# Results for crystals of two elements: shortest interatomic distance and band gap

Here we turn to 9 crystals of two elements. Their shortest interatomic distance and band gap, as listed in the table, come from calculations with r2SCAN+rVV10 performed in the unnamed plane-wave code.

\begin{tabular}{lrrr}
\hline
crystal & structure & shortest distance (Å) & band gap (eV) \\
\hline
Bi2Te3 & tetradymite & 3.061 & 0.68 \\
Sb2Te3 & tetradymite & 3.001 & 0.27 \\
Tl2S & P-3m1 & 2.914 & 0.00 \\
TiTe2 & CdI2 type & 2.765 & 0.00 \\
ZrSe2 & CdI2 type & 2.692 & 0.59 \\
HfS2 & CdI2 type & 2.542 & 1.33 \\
GaSe & P6\_3/mmc & 2.431 & 1.47 \\
CoCl2 & R-3m & 2.428 & 1.51 \\
BN & Fmm2 & 1.443 & 3.89 \\
\hline
\end{tabular}

Where the band gap is larger, the shortest interatomic distance is usually smaller. A comparison of Bi2Te3 with TiTe2 runs the other way. With 0.68 eV against 0.00 eV, the band gap of Bi2Te3 is larger, while its shortest interatomic distance, 3.061 Å against 2.765 Å, is larger. Within this set, Bi2Te3 shows the largest shortest interatomic distance and BN the smallest. Averaged over the 3 crystals that contain tellurium, the shortest interatomic distance is 2.942 Å, whereas the others average 2.408 Å.